**Change in volume per atom and distance to the site's neighbours of point defects in crystals that contain oxygen**

The table below lists the change in volume per atom and distance to the site's neighbours of 16 point defects in crystals that contain oxygen, as calculated with LDA in VASP.

\begin{tabular}{lrrrr}
\hline
crystal & crystal structure & defect & change in volume (\%) & mean distance to neighbours (Å) \\
\hline
MgZn3Cd2O6 & P3m1 & Ga-doped, cell of 36 atoms & -1.406 & 1.8525 \\
CsAlO2 & Fd-3m & F-doped, cell of 32 atoms & 1.425 & 1.8572 \\
SiGeO4 & P-42\_1m & B-doped, cell of 24 atoms & -0.700 & 1.9355 \\
Ag2O & Pn-3m & N-doped, cell of 24 atoms & -0.824 & 1.9559 \\
AlIn3O6 & R3 & Sn-doped, cell of 40 atoms & 0.515 & 2.1041 \\
SnO2 & P4\_2/mnm & Bi-doped, +3\% biaxial strain in the (001) plane, cell of 24 atoms & 1.847 & 2.1843 \\
Mg3Zn2O5 & C2/m & In-doped, cell of 30 atoms & 4.233 & 2.1947 \\
MgZn3O4 & P3m1 & Bi-doped, cell of 32 atoms & 4.525 & 2.2126 \\
Gd2O3 & P-3m1 & 16.7\% N & 0.220 & 2.2348 \\
LiInTeO & Pmm2 & Sn-doped, cell of 32 atoms & 0.435 & 2.2464 \\
MgSiO3 & C2/m & Cl-doped, cell of 30 atoms & 6.427 & 2.3161 \\
LuAlO3 & R32 & 4.17\% P & 4.936 & 2.3548 \\
AlInCu2O4 & P2/m & 25\% As & 24.742 & 2.4063 \\
NaNbO3 & R3c & Cd-doped, cell of 40 atoms & -0.147 & 2.4197 \\
Na4Br2O & I4/mmm & P-doped, cell of 35 atoms & 8.061 & 2.5697 \\
SrCaO2 & R-3m & P-doped, cell of 28 atoms & 4.995 & 2.7013 \\
\hline
\end{tabular}

On the whole, the crystals with the larger change in volume per atom are also those with the larger distance to the site's neighbours. Compare In-doped Mg3Zn2O5 with Cd-doped NaNbO3. The change in volume per atom is larger for In-doped Mg3Zn2O5 (4.233 %, against −0.147 %), while the distance to the site's neighbours of In-doped Mg3Zn2O5 is smaller (2.1947 Å, against 2.4197 Å). Comparing F-doped CsAlO2 with Gd2O3 with 16.7% N yields one more exception: the change in volume per atom is larger for F-doped CsAlO2 (1.425 %) than for Gd2O3 with 16.7% N (0.220 %), but the distance to the site's neighbours of F-doped CsAlO2 (1.8572 Å) is smaller than that of Gd2O3 with 16.7% N (2.2348 Å). P-doped SrCaO2 shows the largest distance to the site's neighbours in the table (2.7013 Å), while the smallest belongs to Ga-doped MgZn3Cd2O6 (1.8525 Å).